Calculated effective hole mass, effective electron mass and minimum direct gap of crystals of four elements

For 8 crystals of four elements, the effective hole mass, effective electron mass and minimum direct gap were calculated with LDA, using FLEUR MaX-R8.1. The results are gathered in the table below. Before these calculations, the structures had been relaxed with another method, r2SCAN.

```
crystal,hole mass (mₑ),electron mass (mₑ),minimum direct gap (eV)
ZnAlAsSe (R3m),0.2,0.10,1.208
Sc2AlIn3N6 (C2/m),0.5,0.22,2.346
CaMgBiF (P4/nmm),0.4,0.24,0.847
Ge3TeSeS (P3m1),0.4,0.32,0.628
LiYRhSb (F-43m),0.3,0.37,1.041
La2YAl3O9 (P-3m1),0.8,0.52,3.413
AlInCu2O4 (P2/m),1.1,0.56,1.177
LaLuSc2O6 (P-3m1),1.9,0.94,3.000
```

There is a tendency in the table for the effective hole mass to be larger where the effective electron mass is larger. We should not read too much into this tendency. For LiYRhSb the effective electron mass is 0.37 mₑ and for Sc2AlIn3N6 it is 0.22 mₑ, so LiYRhSb has the larger effective electron mass. Its effective hole mass, however, is smaller, at 0.3 mₑ against 0.5 mₑ. The mean effective hole mass is 1.3 mₑ for the 3 crystals that contain oxygen, and 0.4 mₑ for those that do not.